Below are the effective hole mass and volume per atom of 10 crystals of space group C2 that contain phosphorus, as calculated using r2SCAN in VASP.

```
crystal      hole mass (mₑ)  volume per atom (Å³)
Al5As2P3              0.330                21.393
Al3GaIn6P10           0.258                23.471
B5As2P3               0.254                12.416
AlGa2In2P5            0.247                22.400
Ga5As2P3              0.189                21.178
Cd2Ge2AsP3            0.155                23.135
AlIn3Sb2P2            0.123                28.728
Cd2Sn2AsP3            0.119                26.193
In5As2P3              0.114                26.780
In5As3P2              0.086                27.332
```

On the whole, crystals with a larger volume per atom have a smaller effective hole mass. This does not hold for every pair. Al3GaIn6P10 has the larger volume per atom (23.471 Å³ against 21.178 Å³ for Ga5As2P3), yet its effective hole mass is larger: 0.258 mₑ against 0.189 mₑ. Calculations of this kind do not show whether all of these crystals can be made, and some exist only on paper.